For 8 films with (110) faces the table gives mean nearest-neighbour distance and electron affinity, each value calculated at the r2SCAN+D3(BJ)-ATM level with the unnamed code.

| crystal | crystal structure | film | mean nearest-neighbour distance (Å) | electron affinity (eV) |
|---|---|---|---|---|
| HfSiO4(110) | I4_1/amd | 11.6 Å | 1.71 | 3.06 |
| IrO2(110) | Pa-3 | 3.4 Å | 1.89 | 5.02 |
| ZrO2(110) | P2_1/c | 3.6 Å | 1.98 | 2.40 |
| SnO2(110) | Pbcn | 7.3 Å | 2.00 | 5.57 |
| AlCuSe2(110) | I-42d | 4.0 Å | 2.34 | 3.09 |
| CdGeAs2(110) | I-42d | 16.8 Å | 2.47 | 4.38 |
| ThCl4(110) | I4_1/amd | 17.9 Å | 2.70 | 4.43 |
| Rb2Se(110) | antifluorite | 23.0 Å | 3.43 | 1.49 |

Of all the crystals here, the electron affinity is largest for SnO2(110) (5.57 eV) and smallest for Rb2Se(110) (1.49 eV). As far as this table goes, the mean nearest-neighbour distance and the electron affinity have no clear connection.